Maximum gap near the Fermi level and maximum atomic spin moment of point defects in crystals that contain chromium

The table lists the maximum gap near the Fermi level and maximum atomic spin moment of 9 point defects in crystals that contain chromium. All values were calculated with r2SCAN+rVV10 in the unnamed code. Before these calculations, the structures were relaxed with another method. That method was r2SCAN.

```
crystal	crystal structure	defect	max. gap near the Fermi level (eV)	max. spin moment of an atom (μB)
Na2CrO4	Cmcm	Na vacancy (4-fold site), cell of 27 atoms	2.99	0.1
Li2CrO4	Cmcm	12.5% V	2.56	0.2
CrPb2O5	C2/m	O vacancy (site 3 of 4), cell of 31 atoms	1.09	0.8
Sr2CrClO4	Pbcm	O vacancy (site 2 of 2), cell of 31 atoms	1.34	1.9
LiCr3O8	Pnnm	Be-doped, cell of 48 atoms	0.91	2.3
ZnCr2O4	I4_1/amd	P-doped, cell of 28 atoms	0.92	2.4
CrAl3Cd2S8	R-3m	N interstitial, cell of 29 atoms	1.24	2.7
CsCrS2	R-3m	Sb-doped, cell of 28 atoms	0.81	2.9
Cr2F5	C2/c	Cu interstitial, cell of 29 atoms	0.78	3.1
```

In most cases, the crystal with the larger maximum gap near the Fermi level has the smaller maximum atomic spin moment. Compare the N interstitial in CrAl3Cd2S8 with Be-doped LiCr3O8. The maximum gap near the Fermi level is larger for the N interstitial in CrAl3Cd2S8 (1.24 eV against 0.91 eV). The maximum atomic spin moment is larger for the N interstitial in CrAl3Cd2S8 (2.7 μB against 2.3 μB). This runs against the tendency. The maximum gap near the Fermi level ranges from 0.78 eV for the Cu interstitial in Cr2F5 to 2.99 eV for the Na vacancy in Na2CrO4.